The mean nearest-neighbour distances of crystals that contain indium

The following data cover 8 crystals that contain indium. Their mean nearest-neighbour distances were calculated with PBEsol, using VASP 6.6.1. The column of mean atomic mass follows directly from each formula rather than from the calculations.

| crystal | mean nearest-neighbour distance (Å) | mean atomic mass (u) |
|---|---|---|
| YIn2BN4 (I4/mmm) | 1.8791 | 48.17 |
| AlGaIn4N6 (Pc) | 2.0247 | 53.34 |
| AlGaIn2S6 (Cm) | 2.3814 | 51.87 |
| AlIn4BAs5P (Cm) | 2.4011 | 75.22 |
| Ga2In2SbP3 (Pm) | 2.4466 | 72.97 |
| GaIn3As4 (P-43m) | 2.5398 | 89.23 |
| Lu2In3Co (P6_3/mmc) | 2.8519 | 125.56 |
| BaAl2In2 (Imm2) | 2.9126 | 84.19 |

On the whole, a higher mean atomic mass goes with a larger mean nearest-neighbour distance. The tendency does not hold for AlGaIn4N6 and AlGaIn2S6. Here the crystal with the higher mean atomic mass, AlGaIn4N6 (53.34 u against 51.87 u), has the smaller mean nearest-neighbour distance (2.0247 Å against 2.3814 Å). The largest mean nearest-neighbour distance in the table belongs to BaAl2In2, at 2.9126 Å, and the smallest to YIn2BN4, at 1.8791 Å.